### Band gap and effective electron mass across crystals that contain tellurium

We collect here the band gap and effective electron mass of 6 crystals that contain tellurium. LMBJ calculations in VASP 6.6.1 provide every value. A prior relaxation with r2SCAN supplies the crystal structures for these calculations.

| crystal | structure | band gap (eV) | electron mass (mₑ) |
|---|---|---|---|
| LiTaCu2Te4 | P-42m | 1.29 | 1.056 |
| AlGaTe2 | I4/mcm | 0.60 | 0.527 |
| ZnBeTe2 | Pmc2_1 | 2.41 | 0.351 |
| MgCu2GeTe4 | I-42m | 0.48 | 0.348 |
| B2TeC | I-42d | 0.89 | 0.279 |
| ZnCd3Te4 | P3m1 | 1.77 | 0.153 |

ZnBeTe2 has the largest band gap in the table, 2.41 eV, and MgCu2GeTe4 the smallest, 0.48 eV. The effective electron mass and the band gap show no clear relation in this table. The effective electron mass hardly separates ZnBeTe2 from MgCu2GeTe4, at 0.351 mₑ and 0.348 mₑ, while the band gap does, at 2.41 eV and 0.48 eV.